Below you will find 10 crystals that contain oxygen, each with its volume per atom and band gap. These numbers were calculated, not measured: the method is r2SCAN, and the program is VASP.

| crystal | volume per atom (Å³) | band gap (eV) |
|---|---|---|
| Ba2SrV3O9 (P-3m1) | 11.945 | 0.00 |
| Zn2CuGeO4 (R3m) | 12.093 | 0.00 |
| WMoO6 (P4/nmm) | 14.081 | 0.47 |
| La2TaN3O (Immm) | 14.863 | 0.66 |
| Ca2TaAlO6 (P4/mmm) | 11.574 | 2.03 |
| ZrSnPb2O6 (R3m) | 14.277 | 3.48 |
| SrHf2PbO6 (Fm-3m) | 13.867 | 3.63 |
| ZnSiO3 (R3c) | 8.399 | 4.53 |
| ZrHf4GeO12 (I222) | 22.710 | 5.00 |
| SiCO4 (I4_1md) | 9.459 | 5.86 |

If you compare the band gap with the volume per atom, no clear pattern shows up in this table. One caution: these calculations can't show whether every crystal here can be made. Some are only known on paper.